# Results for crystals that contain aluminium: basal-plane phonon-limited resistivity at 300 K and product of resistivity and mean free path

This table contains basal-plane phonon-limited resistivity at 300 K and product of resistivity and mean free path of 9 crystals that contain aluminium. The values come from r2SCAN calculations run in the unnamed plane-wave code.

```json
[
  {"crystal": "TiAl2Ni", "structure": "P4/mmm", "basal-plane phonon-limited resistivity at 300 K (μΩ cm)": 13.41, "resistivity × mean free path (×10⁻¹⁶ Ω m²)": 13.4},
  {"crystal": "NbAlC2", "structure": "R-3m", "basal-plane phonon-limited resistivity at 300 K (μΩ cm)": 35.44, "resistivity × mean free path (×10⁻¹⁶ Ω m²)": 17.8},
  {"crystal": "Al2Ru", "structure": "P4/mmm", "basal-plane phonon-limited resistivity at 300 K (μΩ cm)": 6.66, "resistivity × mean free path (×10⁻¹⁶ Ω m²)": 10.6},
  {"crystal": "TaAl3Ru2", "structure": "P4mm", "basal-plane phonon-limited resistivity at 300 K (μΩ cm)": 39.97, "resistivity × mean free path (×10⁻¹⁶ Ω m²)": 22.8},
  {"crystal": "TiAl2Pt", "structure": "P4/mmm", "basal-plane phonon-limited resistivity at 300 K (μΩ cm)": 24.08, "resistivity × mean free path (×10⁻¹⁶ Ω m²)": 19.6},
  {"crystal": "TiTaAl2", "structure": "P4/mmm", "basal-plane phonon-limited resistivity at 300 K (μΩ cm)": 13.71, "resistivity × mean free path (×10⁻¹⁶ Ω m²)": 10.4},
  {"crystal": "AlGaCo2", "structure": "P4/mmm", "basal-plane phonon-limited resistivity at 300 K (μΩ cm)": 4.62, "resistivity × mean free path (×10⁻¹⁶ Ω m²)": 17.5},
  {"crystal": "V2AlC", "structure": "R-3m", "basal-plane phonon-limited resistivity at 300 K (μΩ cm)": 43.49, "resistivity × mean free path (×10⁻¹⁶ Ω m²)": 9.5},
  {"crystal": "TiAl", "structure": "P-3m1", "basal-plane phonon-limited resistivity at 300 K (μΩ cm)": 31.50, "resistivity × mean free path (×10⁻¹⁶ Ω m²)": 11.0}
]
```

Of all entries, TaAl3Ru2 shows the largest product of resistivity and mean free path (22.8 ×10⁻¹⁶ Ω m²) and V2AlC the smallest (9.5 ×10⁻¹⁶ Ω m²). Product of resistivity and mean free path and basal-plane phonon-limited resistivity at 300 K show no consistent connection in these data. The product of resistivity and mean free path of NbAlC2 (17.8 ×10⁻¹⁶ Ω m²) is close to that of AlGaCo2 (17.5 ×10⁻¹⁶ Ω m²), while their basal-plane phonon-limited resistivities at 300 K are 35.44 μΩ cm and 4.62 μΩ cm.